Calculations with PBE in Quantum ESPRESSO 7.5 supply the electron affinity, surface energy and minimum direct gap of 16 films with (010) faces, which the following table sets side by side.

| crystal | crystal structure | film | electron affinity (eV) | surface energy (J/m²) | minimum direct gap (eV) |
|---|---|---|---|---|---|
| SiO2(010) | Pna2_1 | 7.1 Å | 4.4 | 1.87 | 3.641 |
| Ga3AlN4(010) | Cm | 8.0 Å | 3.9 | 1.79 | 1.841 |
| AlBN2(010) | Cm | 5.3 Å | 3.1 | 1.64 | 2.001 |
| ZnGeN2(010) | Pna2_1 | 6.5 Å | 4.4 | 1.53 | 1.656 |
| InAlN2(010) | Pmc2_1 | 11.6 Å | 4.2 | 1.44 | 1.041 |
| HfSnO4(010) | Cmmm | 10.3 Å | 5.6 | 1.21 | 1.365 |
| MgTi2O5(010) | Cmcm | 9.8 Å | 5.1 | 1.11 | 2.689 |
| AlIn2Cu3O6(010) | C2/m | 14.4 Å | 3.9 | 0.94 | 0.281 |
| TiSnO4(010) | Cmmm | 10.1 Å | 5.6 | 0.72 | 1.513 |
| Al2GaAs2P(010) | Cm | 8.0 Å | 4.1 | 0.71 | 1.428 |
| GaAlP2(010) | Pmc2_1 | 20.2 Å | 4.1 | 0.63 | 1.611 |
| Li2ScBiS4(010) | C2/m | 9.5 Å | 3.9 | 0.62 | 1.383 |
| TaNbO5(010) | Cm | 7.7 Å | 4.0 | 0.60 | 2.882 |
| GaIn5As6(010) | Cm | 6.5 Å | 4.3 | 0.50 | 0.769 |
| Au2S3(010) | Fdd2 | 7.2 Å | 4.9 | 0.37 | 0.522 |
| Cd3TeSeS(010) | Cm | 4.4 Å | 3.7 | 0.20 | 1.978 |

We find no obvious pattern linking the electron affinity to the minimum direct gap across the table. Among the crystals, 6 contain oxygen. Their mean electron affinity is 4.8 eV, against 4.1 eV for all the others.